## Computed work function and density of states near the Fermi level for a set of films with (110) faces

Below are 9 films with (110) faces with their work function and density of states near the Fermi level. Every value comes from a PBE+D3(BJ) calculation in VASP. The geometries are those obtained by relaxing each crystal with PBEsol.

| crystal | crystal structure | film | work function (eV) | DOS within 0.2 eV of the Fermi level (states/eV per atom) |
|---|---|---|---|---|
| Li2ZnGe(110) | F-43m | 10.8 Å | 3.30 | 0.151 |
| Si2GeC(110) | Pmn2_1 | 9.2 Å | 4.29 | 0.234 |
| BaCaSi4(110) | C222_1 | 19.5 Å | 2.68 | 0.264 |
| Cu7Ag2(110) | – | 11 Å, Ag at the surface | 4.15 | 0.291 |
| ZnCu(110) | CsCl type | 10.3 Å | 4.65 | 0.304 |
| Cu7Sb2(110) | – | 11 Å, Sb at the surface | 3.96 | 0.305 |
| Au(110) | bcc | 11.5 Å | 5.05 | 0.307 |
| Cu(110) | fcc | 3.8 Å | 4.49 | 0.362 |
| LiZn(110) | CsCl type | 8.6 Å | 3.23 | 0.452 |

The density of states near the Fermi level ranges from 0.151 states/eV per atom for Li2ZnGe(110) to 0.452 states/eV per atom for LiZn(110). In this table, the density of states near the Fermi level and the work function show no clear relation.